Volume per atom, Young's modulus and static permittivity of crystals that contain zirconium

For 15 crystals that contain zirconium, the volume per atom, Young's modulus and static permittivity were calculated with PBE. The calculations were run in VASP, and the results are collected in the table. Calculations like these leave open whether all listed crystals can be made, since some of them exist only on paper.

| crystal | volume per atom (Å³) | Young's modulus (GPa) | static relative permittivity |
|---|---|---|---|
| Zr3GeO8 (C2/m) | 12.2 | 245.79 | 61 |
| ZrSnPb2O6 (Cm) | 14.7 | 147.64 | 61 |
| Ba2ZrHfO6 (P4/mmm) | 15.0 | 241.12 | 58 |
| ZrHfPb2O6 (R3m) | 14.8 | 147.22 | 51 |
| ZrWN2O2 (Pc) | 11.3 | 231.58 | 34 |
| Ba4ZrHfSn2O12 (I4/mmm) | 14.8 | 229.53 | 31 |
| Zr3HfO8 (P2) | 12.7 | 182.26 | 28 |
| ZrGeO4 (Pmn2_1) | 11.4 | 257.58 | 24 |
| ZrHfCd2O6 (R3) | 13.6 | 108.11 | 23 |
| ZrPtGe (half-Heusler) | 19.9 | 157.77 | 21 |
| ZrHfTiGeO8 (P2) | 12.8 | 133.71 | 19 |
| ZrO2 (I4_1/amd) | 14.6 | 111.57 | 17 |
| K2ZrAlBO6 (R3m) | 14.6 | 64.90 | 12 |
| ZrSiN2O (Cc) | 15.7 | 127.67 | 9 |
| ZrSiO4 (F-43m) | 23.8 | 56.53 | 4 |

The highest Young's modulus in the table is found for ZrGeO4 (257.58 GPa), the lowest for ZrSiO4 (56.53 GPa). In general, the Young's modulus is higher where the static permittivity is higher. An exception is found for ZrSnPb2O6 and ZrGeO4: the static permittivity of ZrSnPb2O6 is higher (61 against 24), yet its Young's modulus is lower (147.64 GPa against 257.58 GPa).